We calculate the band gaps of 17 crystals of space group Amm2 that contain oxygen with HSE06 in VASP, and the following table reports the results. Before these calculations, we relax the crystal structures with r2SCAN. We derive the mean atomic mass from the formula alone, not from the calculations.

| crystal | band gap (eV) | mean atomic mass (u) |
|---|---|---|
| Zr3TiN4O2 | 2.308 | 41 |
| ScTaPb2O6 | 3.897 | 74 |
| BaTi2SnO6 | 2.771 | 45 |
| Zr2HfSiO8 | 5.132 | 43 |
| BaTiO3 | 3.744 | 47 |
| ZrHf3O8 | 6.097 | 63 |
| PbTiO3 | 3.104 | 61 |
| SiPbO3 | 2.286 | 57 |
| ZrHfSi2O8 | 4.636 | 38 |
| Ca8BiAs3O2 | 1.891 | 56 |
| KScSn2O6 | 3.012 | 42 |
| TaNb2BiO10 | 2.963 | 53 |
| NbAlPb2O6 | 2.502 | 63 |
| ZrTiPb2O6 | 3.859 | 65 |
| KLaHf2O6 | 5.065 | 63 |
| Sc4ZrHfO10 | 6.288 | 38 |
| Ba2TiSnO6 | 3.696 | 54 |

Across the table, the band gap and the mean atomic mass vary without a recognizable pattern.